The following table contains calculated values of density of states near the Fermi level and Fermi velocity for 8 crystals that contain oxygen. The calculations were carried out in GPAW with r2SCAN. It should be kept in mind that the mean atomic mass follows from the formula and is not a result of the calculations.

```
crystal	structure	mean atomic mass (u)	DOS within 0.2 eV of the Fermi level (states/eV per atom)	mean Fermi velocity (×10⁵ m/s)
RbO	rock salt	50.73	3.73	1.3
KO2	I4/mmm	23.70	1.63	1.2
CuO	zinc blende	39.77	1.13	2.9
ZnCuO2	P3m1	40.23	0.66	2.2
Ag2O	CdI2 type	77.25	0.59	3.9
SbO2	fluorite	51.25	0.47	3.9
PtSnO2	R-3m	86.45	0.44	4.2
NbVCO	R3m	42.96	0.43	4.7
```

As a rule, crystals with a higher density of states near the Fermi level are seen to have a lower Fermi velocity, although there are exceptions. An exception to this tendency is formed by RbO and KO2. The density of states near the Fermi level of RbO is higher (3.73 states/eV per atom against 1.63 states/eV per atom), yet its Fermi velocity (1.3 ×10⁵ m/s) is higher than that of KO2 (1.2 ×10⁵ m/s).